Listed below are 7 crystals that contain carbon. Their minimum direct gap, effective hole mass and effective electron mass were calculated in tblite 0.8.0 with GFN1-xTB. Geometries come from a relaxation with r2SCAN. Mean atomic mass: from the formula, not from the calculations.

| crystal | structure | minimum direct gap (eV) | mean atomic mass (u) | hole mass (mₑ) | electron mass (mₑ) |
|---|---|---|---|---|---|
| ZrSi7C8 | P3m1 | 1.0 | 23.99 | 1.455 | 1.700 |
| Si7PbC8 | P3m1 | 2.5 | 31.24 | 1.603 | 0.575 |
| Si7SnC8 | P3m1 | 2.6 | 25.71 | 1.723 | 0.817 |
| Si6SnC7 | R3m | 2.7 | 26.52 | 1.557 | 0.767 |
| Si7GeC8 | R3m | 2.8 | 22.83 | 1.002 | 0.576 |
| SiC | R3m | 3.0 | 20.05 | 0.927 | 0.577 |
| Si7GeC8 | P3m1 | 3.1 | 22.83 | 0.996 | 0.539 |

Where effective hole mass is larger, minimum direct gap is mostly smaller. Si7SnC8 and ZrSi7C8 go against this. Si7SnC8 has the larger effective hole mass (1.723 mₑ against 1.455 mₑ) but a larger minimum direct gap (2.6 eV against 1.0 eV). Going down the group in Si7GeC8 (P3m1) 3.1 eV, Si7SnC8 2.6 eV, Si7PbC8 2.5 eV, minimum direct gap falls at every step.